For this exercise, 14 films with (101) faces were calculated with PBE in CP2K, and the table gives their work function, surface energy and density of states near the Fermi level.

| crystal | crystal structure | film | work function (eV) | surface energy (J/m²) | DOS within 0.2 eV of the Fermi level (states/eV per atom) |
|---|---|---|---|---|---|
| PtRh(101) | P4/mmm | 11.3 Å | 5.5 | 1.8 | 1.91 |
| Ta2Ni(101) | I4/mcm | 3.8 Å | 4.3 | 2.7 | 1.26 |
| Ta2Co(101) | I4/mcm | 9.7 Å | 4.3 | 2.9 | 1.08 |
| Zr2Zn(101) | I4/mmm | 15.8 Å | 3.4 | 1.7 | 1.08 |
| La2InCu2(101) | P4/mbm | 7.1 Å | 2.9 | 1.0 | 0.91 |
| NiW2(101) | I4/mmm | 8.9 Å | 3.9 | 2.9 | 0.84 |
| Hf2Ga(101) | I4/mcm | 6.2 Å | 3.7 | 1.9 | 0.79 |
| CrSb2(101) | I4/mcm | 10.8 Å | 4.4 | 0.5 | 0.74 |
| LaRu2Si2(101) | I4/mmm | 3.9 Å | 4.7 | 1.9 | 0.70 |
| SrNi2As2(101) | I4/mmm | 11.6 Å | 4.5 | 0.7 | 0.68 |
| MoGe2(101) | I4/mmm | 9.3 Å | 4.9 | 1.5 | 0.55 |
| BaCr2As2(101) | I4/mmm | 7.8 Å | 3.8 | 0.8 | 0.54 |
| In2Ag(101) | I4/mcm | 6.7 Å | 3.9 | 0.5 | 0.50 |
| AlIn(101) | P4/mmm | 12.9 Å | 4.0 | 0.4 | 0.46 |

Of the crystals in the table, PtRh(101) has the highest density of states near the Fermi level, 1.91 states/eV per atom, and AlIn(101) the lowest, 0.46 states/eV per atom. On the whole, a higher density of states near the Fermi level goes with a higher surface energy in this table. Check PtRh(101) and NiW2(101) for yourself. PtRh(101) has the higher density of states near the Fermi level (1.91 states/eV per atom, against 0.84 states/eV per atom for NiW2(101)), yet its surface energy (1.8 J/m²) is lower than that of NiW2(101) (2.9 J/m²). Likewise, La2InCu2(101) and LaRu2Si2(101) do not follow the tendency. For La2InCu2(101) we find a density of states near the Fermi level of 0.91 states/eV per atom and a surface energy of 1.0 J/m², for LaRu2Si2(101) a density of states near the Fermi level of 0.70 states/eV per atom and a surface energy of 1.9 J/m². So La2InCu2(101) has the higher density of states near the Fermi level, while its surface energy is lower.